# Band gap, refractive index at 589 nm and mean nearest-neighbour distance across crystals that contain arsenic

Below you'll find band gap, refractive index at 589 nm and mean nearest-neighbour distance for 16 crystals that contain arsenic. These are calculated values. I used VASP with r2SCAN.

| crystal | structure | band gap (eV) | refractive index at 589 nm | mean nearest-neighbour distance (Å) |
|---|---|---|---|---|
| Al7InAs8 | P-3m1 | 0.00 | 4.923 | 2.62 |
| GaBSbAs | Pmm2 | 0.00 | 4.113 | 2.29 |
| In3SbAsP | Pm | 0.00 | 4.002 | 2.63 |
| SiSnAs2 | I-42d | 0.00 | 3.976 | 2.50 |
| Sc2In2As3F3 | C2 | 0.52 | 3.542 | 2.31 |
| MgSiAs2 | I-42d | 1.52 | 3.535 | 2.42 |
| Cd2Cu2AsP | P-6m2 | 0.00 | 3.318 | 2.54 |
| CaMg2AsN | P4/mmm | 0.40 | 3.289 | 2.35 |
| BAs | zinc blende | 1.38 | 3.254 | 2.07 |
| Al6As5N | P31m | 1.28 | 3.231 | 2.22 |
| AlAs | wurtzite | 2.11 | 3.206 | 2.46 |
| Al2AsN | Cm | 1.95 | 3.050 | 2.08 |
| CuAsN2 | C2 | 0.00 | 2.745 | 1.85 |
| Ba3As2S8 | P-3m1 | 1.58 | 2.554 | 2.38 |
| Al6AsN5 | P31m | 3.48 | 2.402 | 1.94 |
| CuAsN2 | P1 | 0.00 | 1.803 | 1.83 |

Mean nearest-neighbour distance and refractive index at 589 nm tend to go together. Where the mean nearest-neighbour distance is larger, the refractive index at 589 nm is usually higher too. Cd2Cu2AsP and GaBSbAs go against this. Cd2Cu2AsP has the larger mean nearest-neighbour distance of the two (2.54 Å against 2.29 Å), but its refractive index at 589 nm is lower: 3.318 against 4.113. For refractive index at 589 nm, Al7InAs8 is at the top with 4.923. CuAsN2 (P1) is at the bottom with 1.803.